### Fermi velocity and c-axis product of resistivity and mean free path of crystals that contain rhodium

We calculated the Fermi velocity and c-axis product of resistivity and mean free path of 10 crystals that contain rhodium with PBEsol, using VASP, and the results are collected in the following table.

| crystal | structure | mean Fermi velocity (×10⁵ m/s) | c-axis product of resistivity and mean free path (×10⁻¹⁶ Ω m²) |
|---|---|---|---|
| AlRh | NiAs type | 5.10 | 5.717 |
| AlCoNiRh | I-4m2 | 2.54 | 9.352 |
| CdRh | NiAs type | 4.94 | 4.225 |
| TaCu2Rh | P4/mmm | 2.92 | 12.730 |
| Co3Rh | R-3m | 2.86 | 6.249 |
| Ni2RhMo | P3m1 | 2.59 | 11.246 |
| TiAlNiRh | P4mm | 3.00 | 6.766 |
| CoRhRu | I4mm | 3.69 | 7.032 |
| Pt2Rh | CdI2 type | 3.73 | 3.723 |
| Al2RhMo | P4/mmm | 5.73 | 6.039 |

The data indicate an inverse tendency: where the c-axis product of resistivity and mean free path is larger, the Fermi velocity is mostly lower. Not all crystals follow this pattern. The c-axis product of resistivity and mean free path is larger for Al2RhMo (6.039 ×10⁻¹⁶ Ω m²) than for Pt2Rh (3.723 ×10⁻¹⁶ Ω m²), whereas the Fermi velocity of Al2RhMo (5.73 ×10⁵ m/s) is higher than that of Pt2Rh (3.73 ×10⁵ m/s). The trend is also broken by TaCu2Rh relative to AlCoNiRh: despite a larger c-axis product of resistivity and mean free path (12.730 ×10⁻¹⁶ Ω m² versus 9.352 ×10⁻¹⁶ Ω m²), TaCu2Rh shows a Fermi velocity of 2.92 ×10⁵ m/s, which is higher than the 2.54 ×10⁵ m/s of AlCoNiRh.